# Crystals that contain lead, computed bulk modulus and shear modulus

For 11 crystals that contain lead, bulk modulus and shear modulus were calculated with MACE-MPA-0, using MACE. The results are tabulated below.

| crystal | structure | bulk modulus (GPa) | shear modulus (GPa) |
|---|---|---|---|
| SiSn2Pb | P2_1/m | 34.61 | 9.04 |
| SnPb2Se4 | Ama2 | 22.98 | 9.84 |
| Si2Ge3SnPbC | Pmm2 | 46.16 | 10.12 |
| CdSnPb2Se4 | R3m | 47.62 | 16.78 |
| CdPb6Se7 | R-3m | 45.33 | 17.89 |
| SnPb2TeS2 | C2/c | 40.36 | 18.82 |
| Pb6Te2Se3S | P3m1 | 42.01 | 21.37 |
| Pb5Se3S2 | C2/m | 45.62 | 22.48 |
| HfRuPb2O6 | Fm-3m | 165.01 | 62.79 |
| CaZr2PbO6 | Cmmm | 150.31 | 75.66 |
| BaSn2PbO6 | P4/mmm | 137.03 | 79.00 |

Shear modulus and bulk modulus tend to rise together: where shear modulus is higher, bulk modulus is usually higher. SnPb2TeS2 and Si2Ge3SnPbC go against this tendency. SnPb2TeS2 has the higher shear modulus (18.82 GPa against 10.12 GPa), yet its bulk modulus is lower: 40.36 GPa against 46.16 GPa.

Calculations of this kind leave open whether each crystal can be made. Some of them exist only on paper.